# Point defects in crystals that contain tellurium, outward shift of the neighbours, maximum shift of a host atom and defect formation energy

This page lists the outward shift of the neighbours, maximum shift of a host atom and defect formation energy of 13 point defects in crystals that contain tellurium. I calculated all values with SevenNet-0 in SevenNet.

| crystal | crystal structure | defect | mean outward shift of neighbours (Å) | max. shift of a host atom (Å) | defect formation energy (eV) |
|---|---|---|---|---|---|
| Zn2TeSe | P3m1 | Zn vacancy (next to 3 Se and 1 Te), cell of 35 atoms | -0.053 | 0.24 | 1.6 |
| BiSb3Te3S3 | – | S-on-Te antisite (site 1 of 3), sheet, cell of 20 atoms | -0.019 | 0.08 | -0.1 |
| ZnHg2TeS2 | Imm2 | Te-on-Zn antisite, cell of 30 atoms | 0.482 | 0.49 | 1.7 |
| Cd3TeSeS | P3m1 | Cd vacancy (next to 1 S and 3 Te), cell of 23 atoms | -0.311 | 0.35 | 1.9 |
| KLiTe | P4/nmm | Te vacancy, −1% biaxial strain in the (001) plane, cell of 23 atoms | 0.337 | 0.36 | 2.2 |
| Be2Hg5Te7 | R3m | Hg vacancy (site 4 of 5), cell of 41 atoms | -0.390 | 0.42 | 0.4 |
| MgPb3Te2Se2 | R-3m | Pb-on-Se antisite, cell of 32 atoms | 0.129 | 0.22 | 2.0 |
| KLaTe2 | R-3m | Te vacancy, cell of 27 atoms | 0.198 | 0.28 | 2.2 |
| Zn5TeC2 | P-62m | C vacancy, −2% biaxial strain in the (0001) plane, cell of 23 atoms | -0.099 | 0.19 | -1.3 |
| Be4TeO7 | F-43m | O vacancy (4-fold site), cell of 47 atoms | 0.296 | 0.30 | 6.1 |
| GaGeTe | – | Te-on-Ge antisite, sheet, cell of 24 atoms | 0.258 | 0.32 | 0.2 |
| Ga2Te2S | Cc | Ga vacancy (next to 2 S and 2 Te), cell of 39 atoms | -0.115 | 1.18 | 1.3 |
| Mg2HgTe2Se | I-4m2 | Hg-on-Mg antisite, +2.4% biaxial strain in the (001) plane, cell of 30 atoms | 0.099 | 0.11 | 1.7 |

Of all entries, the Ga vacancy in Ga2Te2S has the largest maximum shift of a host atom, at 1.18 Å, and the S-on-Te antisite in BiSb3Te3S3 has the smallest, at 0.08 Å. Defect formation energy does not follow maximum shift of a host atom in any obvious way in these data. Mean maximum shift of a host atom: 0.53 Å for the 4 crystals that contain sulfur, 0.27 Å for all others.

I treat the defects as neutral, with energies given for atoms exchanged with the pure elements.